### Calculated shear modulus and Debye temperature of crystals of space group C2

Listed below are 9 crystals of space group C2 with their shear modulus and Debye temperature. The values were calculated in MACE 0.3.16 at the MACE-MPA-0 level.

```
crystal       shear modulus (GPa)  elastic Debye temperature (K)
Na3Al2AgB2S8                   21                          342.7
Ga5Sb2AsN2                     25                          256.2
Si2GeO6                        38                          485.1
NiCu4Sn                        40                          297.6
LaYSi2O7                       47                          458.6
SnC3O8                         53                          563.4
CoNi3Pd2                       66                          371.1
TaNb7C4N4                     108                          530.2
TiWSi2Ge2                     116                          507.7
```

Crystals with a higher Debye temperature mostly had a higher shear modulus as well. The tendency did not hold for Si2GeO6 and CoNi3Pd2. Si2GeO6 had a Debye temperature of 485.1 K and a shear modulus of 38 GPa, while CoNi3Pd2 had 371.1 K and 66 GPa, so the higher Debye temperature came with the lower shear modulus. A mean Debye temperature of 502.4 K was found for the 3 crystals that contain oxygen, compared with 384.2 K for the remaining ones.